Calculated surface energy, density of states near the Fermi level and mean nearest-neighbour distance of films with (100) faces

For 6 films with (100) faces, the surface energy, density of states near the Fermi level and mean nearest-neighbour distance were calculated with VASP at the PBEsol level. The results are given in the table.

| crystal | crystal structure | film | surface energy (J/m²) | DOS within 0.2 eV of the Fermi level (states/eV per atom) | mean nearest-neighbour distance (Å) |
|---|---|---|---|---|---|
| Ta2N3(100) | Pnma | 8.2 Å | 2.13 | 0.27 | 2.0179 |
| Pd4SiGe(100) | C2/m | 13.2 Å | 1.10 | 0.28 | 2.4336 |
| NiPtSi2(100) | Pmn2_1 | 7.0 Å | 1.87 | 0.41 | 2.3026 |
| LaPd2Sb2(100) | P4/nmm | 7.0 Å | 0.94 | 0.52 | 2.7359 |
| LaCoCuGe2(100) | I-4m2 | 4.1 Å | 1.31 | 0.64 | 2.3798 |
| Fe2As(100) | P4/nmm | 5.4 Å | 1.83 | 0.99 | 2.4048 |

Crystals with a larger mean nearest-neighbour distance tend to have a lower surface energy. Not every pair fits. For Fe2As(100) the mean nearest-neighbour distance is 2.4048 Å and the surface energy is 1.83 J/m². For LaCoCuGe2(100) they are 2.3798 Å and 1.31 J/m². The surface energy of Fe2As(100) is higher, although its mean nearest-neighbour distance is larger. The mean nearest-neighbour distance of LaCoCuGe2(100), 2.3798 Å, is close to that of Fe2As(100), 2.4048 Å. The surface energy, however, is 1.31 J/m² for LaCoCuGe2(100) and 1.83 J/m² for Fe2As(100).